**Crystals that contain magnesium: mean nearest-neighbour distance, maximum zone-centre phonon frequency without LO shift and minimum optical phonon frequency**

The values in the following table are mean nearest-neighbour distance, maximum zone-centre phonon frequency without LO shift and minimum optical phonon frequency for 13 crystals that contain magnesium, all computed with PBE in SIESTA 5.4.2.

| crystal | structure | mean nearest-neighbour distance (Å) | max. phonon at Γ, no LO shift (cm⁻¹) | min. optical phonon at Γ (cm⁻¹) |
|---|---|---|---|---|
| LiMgSb | half-Heusler | 2.785 | 412.1 | 132.51 |
| Mg2Bi | antifluorite | 3.117 | 150.0 | 146.67 |
| MgCuO2 | R-3m | 2.132 | 475.7 | 184.84 |
| MgTe | wurtzite | 2.835 | 260.2 | 34.27 |
| MgAuSn | half-Heusler | 2.824 | 216.8 | 132.42 |
| CaMgSi | Pnma | 2.870 | 294.5 | 122.68 |
| MgGeN2 | R3m | 1.909 | 779.8 | 149.00 |
| MgSnN2 | R3m | 2.083 | 633.6 | 118.66 |
| MgSnN2 | P3m1 | 2.084 | 629.2 | 135.70 |
| MgTiNi2Bi2 | R3m | 2.607 | 244.6 | 72.27 |
| Mg2Zn2SeS3 | P3m1 | 2.428 | 390.3 | 45.83 |
| MgIr2O4 | spinel | 2.076 | 555.0 | 127.68 |
| MgZnNF | P3m1 | 1.977 | 623.1 | 112.38 |

In most pairs of crystals, the one with the higher maximum zone-centre phonon frequency without LO shift has the smaller mean nearest-neighbour distance. For CaMgSi and MgAuSn the order is different: CaMgSi has the higher maximum zone-centre phonon frequency without LO shift (294.5 cm⁻¹ versus 216.8 cm⁻¹), while its mean nearest-neighbour distance (2.870 Å) is larger than that of MgAuSn (2.824 Å). Of all entries, Mg2Bi shows the largest mean nearest-neighbour distance (3.117 Å) and MgGeN2 the smallest (1.909 Å).